## Calculated formation energy and mean nearest-neighbour distance for crystals of two elements

Here are 10 crystals of two elements. For each one we give the formation energy and mean nearest-neighbour distance, calculated with vdW-DF-cx in VASP 6.6.1.

| crystal | formation energy (eV/atom) | mean nearest-neighbour distance (Å) |
|---|---|---|
| TiRu (CsCl type) | −0.7434 | 2.64 |
| PdGe (Pnma) | −0.4923 | 2.50 |
| NiGe (Pnma) | −0.3602 | 2.34 |
| Al2Cu (antifluorite) | −0.1739 | 2.49 |
| NbMo (CsCl type) | −0.1103 | 2.78 |
| TiMo (CsCl type) | −0.0458 | 2.71 |
| FePd (P4/mmm) | −0.0291 | 2.65 |
| SiGe3 (P-4m2) | 0.0118 | 2.42 |
| MnCo (Cmmm) | 0.1445 | 2.40 |
| NiMo (CsCl type) | 0.2708 | 2.57 |

The mean nearest-neighbour distance spans a range from 2.34 Å for NiGe to 2.78 Å for NbMo. In this table, the mean nearest-neighbour distance and the formation energy show no clear relation. A similar mean nearest-neighbour distance does not mean a similar formation energy. TiRu and FePd show this: 2.64 Å and 2.65 Å for the mean nearest-neighbour distance, but −0.7434 eV/atom and −0.0291 eV/atom for the formation energy.